Mean nearest-neighbour distance, elastic constant C44, transverse speed of sound and minimum optical phonon frequency of crystals that contain iron

The table holds calculated mean nearest-neighbour distance, elastic constant C44, transverse speed of sound and minimum optical phonon frequency of 8 crystals that contain iron. Method: SevenNet-l3i5. Program: SevenNet 0.13.0.

```
crystal   structure  mean nearest-neighbour distance (Å)  C44 (GPa)  transverse speed of sound (km/s)  min. optical phonon at Γ (cm⁻¹)
FeRu2Bi     Heusler                                2.749          2                              0.61                            74.45
Fe3Pt2       P4/mmm                                2.607         37                              1.66                            24.18
FeNiPt2       P-6m2                                2.603         64                              2.01                            54.19
Fe2Ni        I4/mmm                                2.513        115                              2.76                           142.47
FeCo3    Cu3Au type                                2.509        134                              2.93                           137.71
Fe4Ni3         I4mm                                2.483        115                              2.97                            85.75
Fe2CoNi      I4/mmm                                2.448        152                              2.89                           151.25
Ti2FeS4      spinel                                2.307         16                              1.95                            48.18
```

Sorted by transverse speed of sound, the crystals show a mostly rising elastic constant C44. A crystal with a higher transverse speed of sound usually has a higher elastic constant C44. Compare Fe4Ni3 and Fe2CoNi. For Fe4Ni3, the transverse speed of sound is 2.97 km/s, for Fe2CoNi it is 2.89 km/s. So the transverse speed of sound of Fe4Ni3 is higher. But the elastic constant C44 of Fe4Ni3, 115 GPa, is lower than that of Fe2CoNi, 152 GPa.